This table holds calculated work function and mean nearest-neighbour distance for 7 films with (110) faces. I ran the calculations in GPAW 26.7.0 at the PBEsol level.

| crystal | crystal structure | film | work function (eV) | mean nearest-neighbour distance (Å) |
|---|---|---|---|---|
| ZrTa2C3(110) | – | 9 Å, Zr at the surface | 2.987 | 2.18 |
| Li3Ag(110) | Fm-3m | 6.8 Å | 3.450 | 2.68 |
| TiNbSi4(110) | F222 | 6.2 Å | 4.231 | 2.45 |
| Zr2ZnPd(110) | – | 10 Å, Pd at the surface | 4.304 | 2.81 |
| FeNi(110) | P4/mmm | 8.7 Å | 4.724 | 2.45 |
| NiIrRu2(110) | – | 8 Å, Ni at the surface | 4.949 | 2.51 |
| CdO(110) | rock salt | 6.7 Å | 5.031 | 2.24 |

I see no clear relation between the mean nearest-neighbour distance and the work function in this table. The work function of CdO(110), 5.031 eV, is the largest in the table, and that of ZrTa2C3(110), 2.987 eV, is the smallest.